Listed below are the calculated lattice parameter c and volume per atom of 7 crystals of space group Pmn2_1 that contain boron. All values come from PBE calculations carried out in Quantum ESPRESSO.

| crystal | c (Å) | volume per atom (Å³) |
|---|---|---|
| ZnNiB | 3.9199 | 10.857 |
| FeCoB2 | 3.9571 | 7.847 |
| MnCoB2 | 4.0107 | 8.045 |
| TiNbB2 | 4.6659 | 11.092 |
| ScNbB2 | 4.7720 | 12.211 |
| NiPdB | 4.9515 | 11.423 |
| NiAuB | 5.6071 | 12.186 |

The table shows a tendency for the lattice parameter c to be larger in crystals whose volume per atom is larger. The tendency does not hold for every pair. For ZnNiB, the volume per atom is larger than for FeCoB2 (10.857 Å³ and 7.847 Å³), but the lattice parameter c is smaller (3.9199 Å and 3.9571 Å).

The volume per atom is largest for ScNbB2, at 12.211 Å³, and smallest for FeCoB2, at 7.847 Å³. Among the crystals listed, 3 contain nickel. Their mean volume per atom is 11.489 Å³, compared with 9.799 Å³ for the rest.